Table of band gaps for crystals that contain gallium

The table lists the band gaps of 10 crystals that contain gallium, calculated with G0W0@PBE in VASP. Structural relaxation had been carried out beforehand with PBE+D3(BJ), and those structures were used without change. The values of mean atomic mass were taken from the formulas and were not part of the computed results.

| crystal | structure | band gap (eV) | mean atomic mass (u) |
|---|---|---|---|
| GaInTeSe | R3m | 0.00 | 97.78 |
| GaIn3TeSe3 | P3m1 | 0.53 | 97.34 |
| GaInTeS | R3m | 0.53 | 86.05 |
| LaGaTe3 | P3m1 | 0.58 | 118.29 |
| GaBAsN | P-6m2 | 0.80 | 42.37 |
| Ga2TeSe | P-6m2 | 0.84 | 86.50 |
| AlGa3Te2SeS | P3m1 | 1.11 | 75.30 |
| GaB3PN3 | P3m1 | 1.27 | 21.89 |
| Ga3InS4 | P3m1 | 2.21 | 56.53 |
| GaN | zinc blende | 2.77 | 41.87 |

A tendency was seen for the mean atomic mass to be lower in crystals with a larger band gap. Compared with GaBAsN, AlGa3Te2SeS had a larger band gap (1.11 eV against 0.80 eV) but a higher mean atomic mass (75.30 u against 42.37 u), contrary to the trend. The band gap ranged from 0.00 eV for GaInTeSe to 2.77 eV for GaN.